**Elastic constant C12, shear modulus and band gap of crystals of space group P6_3mc that contain arsenic**

We use VASP 6.6.1 with PBEsol to calculate the elastic constant C12, shear modulus and band gap of 6 crystals of space group P6_3mc that contain arsenic. The table shows the results.

```
crystal  C12 (GPa)  shear modulus (GPa)  band gap (eV)
CaAuAs        88.0                 33.2           0.00
NaSnAs        17.6                 17.5           0.21
RbSnAs        18.3                 16.6           0.33
KMgAs         26.8                  9.4           0.33
CsSnAs        18.4                 16.0           0.38
CaAlAsO       49.2                 42.8           2.02
```

CaAlAsO has the largest band gap in the table (2.02 eV), and CaAuAs has the smallest band gap (0.00 eV). We find no clear connection between the elastic constant C12 and the band gap of these crystals.